This table collects calculated degree of spin polarisation near the Fermi level and maximum atomic spin moment for 12 crystals that contain strontium. All values come from PBEsol calculations carried out in Quantum ESPRESSO 7.5.

```
crystal     structure  degree of spin polarisation (%)  max. spin moment of an atom (μB)
Sr2FeSO6        Fm-3m                            96.15                             3.319
Sr3Mn2O5         Immm                            19.17                             2.781
Sr2CrCuO4      P4/mmm                            65.19                             2.562
SrLaFe2O6      P4/mmm                            46.00                             2.531
Sr2VMnO6        Fm-3m                            66.10                             2.035
Sr2HgOsO6       Fm-3m                            98.74                             0.829
SrRu2SnO6       Fm-3m                             9.76                             0.811
SrCaCo4As4       C2/m                            17.30                             0.653
Sr2NbRuO6        I4/m                            74.78                             0.577
SrHfRu2O6       Fm-3m                            51.24                             0.409
SrZrRu2O6       Fm-3m                            52.98                             0.402
Sr3Ni2O5         Immm                            55.58                             0.268
```

Within this set, knowing the maximum atomic spin moment of a crystal says little about its degree of spin polarisation near the Fermi level. Among the entries, 4 crystals contain ruthenium. Their mean maximum atomic spin moment is 0.550 μB, while that of the others is 1.872 μB. At one end of the range stands Sr2FeSO6, with a maximum atomic spin moment of 3.319 μB. At the other stands Sr3Ni2O5, with 0.268 μB.